Mean nearest-neighbour distance and Fermi velocity in crystals that contain antimony

Using VASP 6.6.1 and the PBEsol method, we computed the mean nearest-neighbour distance and Fermi velocity for 6 crystals that contain antimony, and the table gathers them in one place.

| crystal | structure | mean nearest-neighbour distance (Å) | mean Fermi velocity (×10⁵ m/s) |
|---|---|---|---|
| Zn3Sb | Cu3Au type | 2.9374 | 12.077 |
| SnSb | WC type | 3.2563 | 11.956 |
| AlSb | I-4m2 | 2.8212 | 11.659 |
| HgSiSb2 | P4/mmm | 3.0333 | 9.441 |
| AlSb | P6_3/mmc | 2.6960 | 5.703 |
| PtReSb | half-Heusler | 2.6661 | 2.727 |

The largest mean nearest-neighbour distance belongs to SnSb (3.2563 Å), while PtReSb has the smallest (2.6661 Å). Crystals with a higher Fermi velocity tend to have a larger mean nearest-neighbour distance as well. One exception is Zn3Sb. Its Fermi velocity of 12.077 ×10⁵ m/s is higher than the 11.956 ×10⁵ m/s of SnSb, but its mean nearest-neighbour distance, at 2.9374 Å, is smaller than that of SnSb, at 3.2563 Å.